Young's modulus and longitudinal speed of sound of crystals that contain arsenic

Calculations with PW91 in GPAW 26.7.0 were carried out for 8 crystals that contain arsenic, and the resulting Young's modulus and longitudinal speed of sound are collected in the table.

| crystal | structure | Young's modulus (GPa) | longitudinal speed of sound (km/s) |
|---|---|---|---|
| InAs | zinc blende | 65 | 3.956 |
| GaAs | zinc blende | 99 | 4.804 |
| Ga3AlAs4 | P-43m | 100 | 5.029 |
| GaAlAs2 | P-4m2 | 100 | 5.257 |
| Al4SbAs3 | P-43m | 92 | 5.438 |
| GaAl3As4 | P-43m | 100 | 5.515 |
| AlAs | zinc blende | 100 | 5.807 |
| BAs | zinc blende | 287 | 7.669 |

The highest longitudinal speed of sound in the table is found for BAs (7.669 km/s), and the lowest longitudinal speed of sound for InAs (3.956 km/s). Young's modulus and longitudinal speed of sound follow each other loosely: the crystals with a higher Young's modulus are mostly those with a higher longitudinal speed of sound. An exception is found for Ga3AlAs4 and Al4SbAs3: Ga3AlAs4 has the higher Young's modulus of the two (100 GPa against 92 GPa), yet its longitudinal speed of sound is lower (5.029 km/s against 5.438 km/s). The series BAs 7.669 km/s, AlAs 5.807 km/s, GaAs 4.804 km/s, InAs 3.956 km/s differs only in one element, taken from successive rows of the same group. The longitudinal speed of sound falls steadily along it.